### Films with (0001) faces: work function, density of states near the Fermi level and mean nearest-neighbour distance

For 11 films with (0001) faces we computed the work function, density of states near the Fermi level and mean nearest-neighbour distance with PBEsol in VASP, and the results are collected in the table.

| crystal | crystal structure | film | work function (eV) | DOS within 0.2 eV of the Fermi level (states/eV per atom) | mean nearest-neighbour distance (Å) |
|---|---|---|---|---|---|
| Pd(0001) | hcp | 13.7 Å | 5.419 | 2.29 | 2.719 |
| Ni3S2(0001) | R32 | 4.7 Å | 5.351 | 1.25 | 2.161 |
| CoNi3(0001) | P6_3/mmc | 4.0 Å | 5.202 | 1.55 | 2.378 |
| Co(0001) | P6_3/mmc | 13.9 Å | 5.102 | 0.87 | 2.405 |
| GeSb3(0001) | – | 15 Å, Ge at the surface | 4.644 | 0.54 | 2.848 |
| Ag(0001) | – | 10 Å, Ag at the surface | 4.543 | 0.30 | 2.849 |
| VCrSi4(0001) | – | 8 Å, Cr at the surface | 4.524 | 0.72 | 2.418 |
| Mn3Sn(0001) | P6_3/mmc | 4.2 Å | 4.516 | 1.38 | 2.529 |
| AlAg(0001) | – | 10 Å, Al at the surface | 4.176 | 0.36 | 2.802 |
| Sc(0001) | hcp | 7.6 Å | 3.519 | 2.60 | 3.105 |
| La(0001) | – | 12 Å, La at the surface | 3.318 | 1.93 | 3.527 |

We looked for a trend between the mean nearest-neighbour distance and the density of states near the Fermi level here and found none worth stating. The density of states near the Fermi level spans the range from 0.30 states/eV per atom for Ag(0001) to 2.60 states/eV per atom for Sc(0001).